We collect here the change in volume per atom and distance to the site's neighbours of 14 niobium-doped crystals. Each value was computed with SevenNet-0 using SevenNet.

```
crystal      crystal structure                                                             defect  change in volume (%)  mean distance to neighbours (Å)
ZrHfV4                   F-43m                                         Nb-doped, cell of 24 atoms                 -0.96                            3.041
Zr3HfO8                   Amm2                                         Nb-doped, cell of 24 atoms                 -0.76                            1.973
ZrHfSi2O8                I-4m2                                         Nb-doped, cell of 48 atoms                 -0.15                            2.173
TaSi2C3                   P3m1                                         Nb-doped, cell of 48 atoms                  0.07                            2.091
TiAl                    P4/mmm                                         Nb-doped, cell of 32 atoms                  0.17                            2.858
HfO2                  P4_2/nmc  Nb-doped, −2% biaxial strain in the (001) plane, cell of 24 atoms                  0.26                            1.989
HfTiPb2O6                 Pmm2                                         Nb-doped, cell of 40 atoms                  0.29                            1.996
LaLuTa2O8                   C2                                         Nb-doped, cell of 24 atoms                  0.29                            1.918
TiB                       Pnma                                         Nb-doped, cell of 32 atoms                  0.62                            2.416
Ba4Ti2PtO10               Cmce                                         Nb-doped, cell of 34 atoms                  0.99                            2.003
ZnS                     P6_3mc                                         Nb-doped, cell of 48 atoms                  1.13                            2.393
AlRu                 CsCl type                                         Nb-doped, cell of 32 atoms                  1.23                            2.616
ZnO                   wurtzite                                         Nb-doped, cell of 36 atoms                  2.19                            2.093
Mg2VO4                  spinel                                         Nb-doped, cell of 28 atoms                  2.40                            1.880
```

Knowing the change in volume per atom of a crystal in this table says little about its distance to the site's neighbours.